The following table gives calculated values of the band gap, density and mean nearest-neighbour distance for 12 crystals that contain oxygen. All calculations were carried out with PBEsol in VASP 6.6.1.

| crystal | band gap (eV) | density (g/cm³) | mean nearest-neighbour distance (Å) |
|---|---|---|---|
| ZnP2O6 (Cc) | 4.838 | 3.1 | 1.563 |
| Mg4ZrHfO8 (C2/m) | 4.039 | 5.0 | 2.031 |
| TaAlO4 (I4_1/amd) | 3.769 | 7.1 | 1.781 |
| LaYTaNbO8 (C2) | 3.631 | 6.8 | 1.971 |
| MgSn2O3 (P2_1/m) | 0.970 | 4.9 | 2.086 |
| VPb2BiO6 (Pmm2) | 0.855 | 8.0 | 2.017 |
| LiTlO2 (I4_1/amd) | 0.376 | 8.5 | 2.252 |
| BaTa2PbO6 (P4/mmm) | 0.000 | 10.0 | 2.196 |
| RuBiO3 (R3m) | 0.000 | 9.5 | 2.047 |
| CeCdCuO4 (I4mm) | 0.000 | 7.3 | 2.113 |
| InHgO (P4/mmm) | 0.000 | 9.7 | 2.420 |
| HfTiNb2O8 (Pmmm) | 0.000 | 6.5 | 2.007 |

Where the band gap was larger, the density was mostly lower. An exception was found in VPb2BiO6 and HfTiNb2O8. Although the band gap was larger for VPb2BiO6 (0.855 eV) than for HfTiNb2O8 (0.000 eV), the density of VPb2BiO6 was higher: 8.0 g/cm³ against 6.5 g/cm³. Calculations of this kind did not show whether all of these crystals could be made, and some of them existed only on paper.